# Densities of crystals of space group C222

Listed here are 8 crystals of space group C222 with their densities, as calculated with PBE in GPAW. Unlike the other columns, the mean atomic mass comes from the formula and not from any calculation. Volumes from PBE are usually a little above the measured values, so the densities are a little too low.

| crystal | density (g/cm³) | mean atomic mass (u) |
|---|---|---|
| AlIn4BAs6 | 5.2 | 79 |
| Hf3TaSi8 | 8.2 | 78 |
| Hf3NbSi8 | 7.4 | 71 |
| Cr2MoGe6 | 8.1 | 71 |
| Hf3VSi8 | 7.3 | 68 |
| ZrV2Si6 | 4.7 | 40 |
| Ti2SnO6 | 2.7 | 34 |
| Ti2CO6 | 2.4 | 23 |

No crystal here exceeds the density of Hf3TaSi8, which is 8.2 g/cm³, and none falls below that of Ti2CO6, which is 2.4 g/cm³. I see a general tendency for the density to be higher in crystals whose mean atomic mass is higher.

Compare AlIn4BAs6 and Cr2MoGe6. Although the mean atomic mass of AlIn4BAs6 (79 u) is higher than that of Cr2MoGe6 (71 u), the density of AlIn4BAs6 (5.2 g/cm³) is lower than that of Cr2MoGe6 (8.1 g/cm³). I attribute the lower density of AlIn4BAs6 entirely to volume. Its atoms take up 25.3 Å³ each, while those of Cr2MoGe6 take up 14.5 Å³, so AlIn4BAs6 is less dense despite its heavier atoms. Taking only the 3 crystals that contain hafnium, I get a mean density of 7.6 g/cm³. For the rest the mean is 4.6 g/cm³. In the series Hf3VSi8 7.3 g/cm³, Hf3NbSi8 7.4 g/cm³, Hf3TaSi8 8.2 g/cm³ a single element is replaced by the next one down its group each time, and each replacement raises the density. With mean atomic masses of 79 u and 78 u, AlIn4BAs6 and Hf3TaSi8 are almost alike in this respect. Their densities, 5.2 g/cm³ and 8.2 g/cm³, are not.